The table below lists the density and volume per atom of 10 crystals that contain arsenic, all calculated with r2SCAN+D4 in the unnamed code.

```
crystal      structure  density (g/cm³)  volume per atom (Å³)
Cd3As2           Pn-3m              6.3                 25.64
In3Sb2As         I-4m2              5.6                 32.56
In4SbAs3         P-43m              5.6                 29.84
GaIn3As4          Pmm2              5.6                 26.67
AlGa2AsN4        P-4m2              5.1                 12.00
Ga2In3As2P3        R3m              5.0                 24.32
Al3InAs4         P-43m              4.3                 23.90
MgBe2As2         P-3m1              4.1                 15.69
Mg3As2           Pn-3m              3.2                 23.17
Li4AsH          I4_1/a              1.9                 15.02
```

- Crystals whose volume per atom is larger mostly turn out to have a higher density as well.
- Mg3As2 goes against this. Its volume per atom is larger than that of AlGa2AsN4 (23.17 Å³ against 12.00 Å³), yet its density is lower (3.2 g/cm³ against 5.1 g/cm³).
- Density is the mean atomic mass divided by the volume per atom. With the mass in u and the volume in Å³, multiplying by 1.6605 gives the density in g/cm³.
- The density ranges from 1.9 g/cm³ for Li4AsH up to 6.3 g/cm³ for Cd3As2.